We start with a table of 13 crystals of space group P-6m2. Its columns show the Young's modulus, density and elastic constant C13, each calculated with UPET 0.3.1 at the PET-OMat-S level.

| crystal | Young's modulus (GPa) | density (g/cm³) | C13 (GPa) |
|---|---|---|---|
| LaAlGa | 115 | 5.290 | 36 |
| MgZr4AlC2 | 141 | 5.021 | 39 |
| InCo3NiCu3 | 135 | 9.015 | 93 |
| Na3I2Br | 18 | 3.407 | 8 |
| Ag2AuPd | 86 | 12.565 | 82 |
| Co3Cu | 199 | 9.011 | 92 |
| Cs2HfPCl | 18 | 4.248 | 9 |
| Fe7Si4 | 168 | 6.416 | 108 |
| Zn3Ge3B2C2 | 107 | 5.752 | 67 |
| Mg2ScSe3F | 94 | 4.408 | 38 |
| CrMoB4 | 533 | 6.190 | 148 |
| Cd2Ni6HgPb3 | 103 | 10.651 | 56 |
| ZrVC2 | 171 | 5.263 | 85 |

As a rule, crystals with a higher Young's modulus also have a higher elastic constant C13, though there are exceptions. Compared with Ag2AuPd, LaAlGa has the higher Young's modulus (115 GPa against 86 GPa), yet its elastic constant C13 of 36 GPa is lower than the 82 GPa of Ag2AuPd.